Maximum zone-centre phonon frequency without LO shift and Poisson's ratio of crystals that contain oxygen

Collected here are 8 crystals that contain oxygen together with their maximum zone-centre phonon frequency without LO shift and Poisson's ratio, as calculated in MACE with MACE-MPA-0.

```
crystal	max. phonon at Γ, no LO shift (cm⁻¹)	Poisson's ratio
Cu2GeO2 (C2/c)	528.3	0.3209
Mg2ZnCdO4 (Amm2)	565.2	0.3665
IrRu3O8 (P2/m)	605.4	0.3530
V3IrO8 (C2/m)	651.2	0.3294
ZnOsO4 (P2/c)	739.3	0.3358
BaSrTiSnO6 (F-43m)	742.2	0.2417
Hf2NbVO8 (Cmm2)	746.0	0.3076
MgBe3O4 (I-42m)	762.5	0.2663
```

The maximum zone-centre phonon frequency without LO shift and the Poisson's ratio largely run against each other: a higher maximum zone-centre phonon frequency without LO shift usually comes with a lower Poisson's ratio. One exception is IrRu3O8, which has a higher maximum zone-centre phonon frequency without LO shift than Cu2GeO2 (605.4 cm⁻¹ against 528.3 cm⁻¹) but a higher Poisson's ratio (0.3530 against 0.3209). Although the maximum zone-centre phonon frequency without LO shift of ZnOsO4 (739.3 cm⁻¹) is close to that of BaSrTiSnO6 (742.2 cm⁻¹), their Poisson's ratios differ clearly: 0.3358 against 0.2417. Of the crystals in the table, MgBe3O4 has the highest maximum zone-centre phonon frequency without LO shift, at 762.5 cm⁻¹, while Cu2GeO2 has the lowest, at 528.3 cm⁻¹.